Calculations with MACE at the MACE-MPA-0 level have now been completed for 17 crystals of three elements, and the table gives their Poisson's ratios. Only the mean atomic mass does not come from the calculations, since it follows directly from the formula.

| crystal | mean atomic mass (u) | Poisson's ratio |
|---|---|---|
| GdNiBi (half-Heusler) | 142 | 0.2822 |
| Pb6SeS5 (C2/m) | 124 | 0.2877 |
| Ag5PdSn2 (Pmm2) | 110 | 0.3750 |
| Fe2PdRu (P4/mmm) | 80 | 0.2815 |
| Ti2InCu (I4/mmm) | 69 | 0.3229 |
| Zr2V3Ni (R-3m) | 66 | 0.3703 |
| Li2LuMg (Heusler) | 53 | 0.2961 |
| Nb3CN2 (Amm2) | 53 | 0.3585 |
| MgSnS2 (P4/mmm) | 52 | 0.3226 |
| Cr2Fe2C (P4/mmm) | 46 | 0.2608 |
| NbCrC2 (P-6m2) | 42 | 0.3358 |
| Ga4SnO8 (C2/m) | 40 | 0.3023 |
| RbMnF3 (cubic perovskite) | 39 | 0.2630 |
| Al3InS6 (Cm) | 39 | 0.3151 |
| Mg3CdO4 (P-4m2) | 31 | 0.3344 |
| Si3GeC2 (P3m1) | 30 | 0.3573 |
| Li4MgP2 (R-3m) | 16 | 0.3135 |

At 0.3750, the Poisson's ratio of Ag5PdSn2 is the highest in the set, while Cr2Fe2C comes lowest with 0.2608. Here, Poisson's ratio seems unrelated to mean atomic mass.